## Net spin moment per atom and lattice parameter a calculated for crystals of space group P-3m1 that contain fluorine

We calculated the net spin moment per atom and lattice parameter a of 6 crystals of space group P-3m1 that contain fluorine with PBE, using the unnamed code, and collect the results in the table below. Unlike the other columns, the mean atomic mass does not result from the calculations and is obtained from the formula alone.

```
crystal     net moment per atom (μB)  a (Å)  mean atomic mass (u)
Cs4PtRhF12                       0.1   6.33                  58.8
Rb2ReF6                          0.3   6.16                  52.3
Rb2RuF6                          0.2   6.06                  42.9
Rb2IrF6                          0.1   6.09                  53.0
Cs4PtRuF12                       0.1   6.34                  58.7
Cs4PtIrF12                       0.1   6.35                  63.7
```

Of all entries, the lattice parameter a is largest for Cs4PtIrF12, at 6.35 Å, and smallest for Rb2RuF6, at 6.06 Å. The lattice parameter a and the mean atomic mass are positively correlated: where the lattice parameter a is larger, the mean atomic mass is usually higher too. For Rb2ReF6 and Rb2IrF6 the trend is reversed: Rb2ReF6 has the larger lattice parameter a of the two (6.16 Å against 6.09 Å), while its mean atomic mass is lower (52.3 u against 53.0 u).